Below are the ionisation energy and work function of 7 single layers. They were calculated with CP2K 2026.2, using LDA.

```
crystal    ionisation energy (eV)  work function (eV)
TiSe2                        6.17               5.437
MoSe2                        5.40               5.117
BSb                          4.66               4.078
ZrSnSe3S                     6.14               6.034
ZrTiSn2S8                    6.68               6.547
MoTe2                        5.10               4.699
MoTeSe                       5.17               4.724
```

A higher ionisation energy generally went together with a larger work function. TiSe2 was an exception when compared with ZrSnSe3S. Its ionisation energy was higher, 6.17 eV against 6.14 eV, and yet its work function was smaller, 5.437 eV against 6.034 eV. The calculated work function was largest for ZrTiSn2S8 (6.547 eV) and smallest for BSb (4.078 eV).